# Crystals that contain scandium and their mean nearest-neighbour distance and density

For 20 crystals that contain scandium we ran PBEsol calculations in VASP. The table shows the resulting mean nearest-neighbour distance and density. The mean atomic mass column is not computed by the method. It is fixed by the formula of each crystal.

```
crystal             mean nearest-neighbour distance (Å)  density (g/cm³)  mean atomic mass (u)
ScVO4 (I4_1/a)                                    1.807            4.287                  26.6
Sc3GaH12 (R-3m)                                   1.850            1.419                  13.5
Sc2TaVO8 (I-4)                                    1.872            5.883                  37.5
ScAl4InN6 (Cm)                                    1.929            4.126                  29.3
LaScTaNbO8 (I-4)                                  1.957            6.625                  48.8
Sc3Ti2N3O4 (Immm)                                 1.961            4.200                  28.1
Sc2AgSiN4 (P-6m2)                                 1.963            4.772                  35.2
Ca2ScAsO6 (I4/m)                                  1.979            4.379                  29.6
MgSc4NiO8 (F-43m)                                 2.033            3.942                  27.9
LaY2Sc3O9 (Cm)                                    2.125            5.200                  39.7
YSc2AlN4 (Cmme)                                   2.198            4.740                  32.7
Sc9AlIn2N12 (C2/m)                                2.200            5.123                  34.6
Ce2YScO6 (P3m1)                                   2.230            6.271                  51.0
Sc2CuAgCl8 (P-4)                                  2.330            2.736                  45.4
ScZr3N (Cmcm)                                     2.371            5.910                  66.5
ScCl3 (P6_3/m)                                    2.496            2.306                  37.8
ScVAlAs (Pmn2_1)                                  2.563            5.048                  49.5
ScZn2Ni (Heusler)                                 2.639            6.874                  58.6
ScHfIr4 (F-43m)                                   2.734           16.792                 165.4
Sc2Ge2Te4Se (Cm)                                  2.780            5.675                  91.6
```

On the whole, a larger mean nearest-neighbour distance goes with a higher mean atomic mass in this table. Expect some exceptions. Not every pair follows this. For MgSc4NiO8 the mean nearest-neighbour distance is 2.033 Å and the mean atomic mass is 27.9 u. For Sc2TaVO8 they are 1.872 Å and 37.5 u. So the larger mean nearest-neighbour distance here comes with the lower mean atomic mass. We see the same kind of exception with YSc2AlN4 and LaScTaNbO8. With 2.198 Å, YSc2AlN4 has a larger mean nearest-neighbour distance than LaScTaNbO8 at 1.957 Å, but YSc2AlN4 has a mean atomic mass of 32.7 u, which is lower than the 48.8 u found for LaScTaNbO8. The mean nearest-neighbour distance ranges from 1.807 Å for ScVO4 up to 2.780 Å for Sc2Ge2Te4Se. Keep in mind that not every crystal listed here has necessarily been made. Some are known only from calculations, and these calculations cannot show whether they can be made.